# Computed bulk modulus and shear modulus for crystals of three elements

The table below lists the bulk modulus and shear modulus of 10 crystals of three elements, as calculated with PET-OMat-S in UPET.

| crystal | bulk modulus (GPa) | shear modulus (GPa) |
|---|---|---|
| TiTa4N5 (P-6m2) | 319.9 | 208 |
| ZrHf3N4 (C2/m) | 249.3 | 134 |
| NbCo6Mo (P4/mmm) | 215.1 | 117 |
| GeSn2N4 (R3m) | 167.4 | 107 |
| V3O2F4 (Pmn2_1) | 118.8 | 47 |
| Al2Ni2Ag (R-3m) | 123.2 | 46 |
| Al2CoAg (Heusler) | 129.1 | 40 |
| Ga4SbAs3 (P-43m) | 54.1 | 35 |
| BaMoS3 (P6_3/mmc) | 48.9 | 17 |
| Rb6AsP (P-6m2) | 10.8 | 4 |

The data indicate that bulk modulus and shear modulus tend to increase together. A higher bulk modulus is mostly accompanied by a higher shear modulus. This does not hold for Al2CoAg and V3O2F4. The bulk modulus is 129.1 GPa for Al2CoAg and 118.8 GPa for V3O2F4, whereas the shear modulus is 40 GPa for Al2CoAg and 47 GPa for V3O2F4, so that the shear modulus of Al2CoAg is lower.